Point defects in crystals that contain arsenic: defect formation energy, outward shift of the neighbours, maximum shift of a host atom and maximum atomic spin moment

The table below lists the defect formation energy, outward shift of the neighbours, maximum shift of a host atom and maximum atomic spin moment of 6 point defects in crystals that contain arsenic, as calculated with PBEsol in Quantum ESPRESSO.

| crystal | crystal structure | defect | defect formation energy (eV) | mean outward shift of neighbours (Å) | max. shift of a host atom (Å) | max. spin moment of an atom (μB) |
|---|---|---|---|---|---|---|
| In6As5P | P3m1 | In vacancy (site 1 of 6), cell of 35 atoms | 3.874 | -0.23 | 0.56 | 0.142 |
| AlGaAsP | R3m | As vacancy, cell of 27 atoms | 3.429 | -0.30 | 0.37 | 0.132 |
| BAsO4 | I-4 | B vacancy, cell of 29 atoms | 11.254 | 0.01 | 0.24 | 0.554 |
| Li2Fe2AsP | Cmm2 | Fe-on-P antisite, +1% biaxial strain in the (110) plane, cell of 24 atoms | 4.070 | -0.01 | 0.16 | 2.600 |
| Al2AsP | R3m | Al-on-As antisite, +1.2% biaxial strain in the (0001) plane, cell of 28 atoms | 3.943 | 0.10 | 0.12 | 0.210 |
| TiCoAs | half-Heusler | Ti vacancy, cell of 23 atoms | 4.271 | -0.04 | 0.04 | 0.539 |

Within this set, the largest maximum atomic spin moment belongs to the Fe-on-P antisite in Li2Fe2AsP (2.600 μB), while the smallest maximum atomic spin moment is found for the As vacancy in AlGaAsP (0.132 μB). Crystals with a larger maximum atomic spin moment tend, on the whole, to have a higher defect formation energy as well. The Fe-on-P antisite in Li2Fe2AsP departs from this tendency. Its maximum atomic spin moment is larger than that of the B vacancy in BAsO4 (2.600 μB against 0.554 μB), yet its defect formation energy is lower (4.070 eV against 11.254 eV). These defects are neutral. In each case the energy is for atoms exchanged with the pure elements.